### A table of ionisation energy and electron affinity for films with (0001) faces

Consider the 6 films with (0001) faces in the table below, whose ionisation energy and electron affinity have been obtained from r2SCAN+D4 calculations run in VASP. We start from structures that had already been relaxed with PBEsol.

| crystal | crystal structure | film | ionisation energy (eV) | electron affinity (eV) |
|---|---|---|---|---|
| Al2O3(0001) | R-3c | 6.5 Å | 7.452 | 1.49 |
| Rb3Sb(0001) | P6_3/mmc | 22.3 Å | 2.070 | 1.55 |
| LaCl3(0001) | P6_3/m | 6.5 Å | 7.087 | 2.84 |
| EuMg2Bi2(0001) | P-3m1 | 7.6 Å | 3.009 | 2.92 |
| Si3N4(0001) | P6_3/m | 7.3 Å | 6.002 | 3.64 |
| Lu2S3(0001) | R-3c | 9.0 Å | 7.428 | 4.59 |

The ionisation energy ranges from 2.070 eV for Rb3Sb(0001) up to 7.452 eV for Al2O3(0001). In this set of crystals, knowing the electron affinity tells us little about the ionisation energy.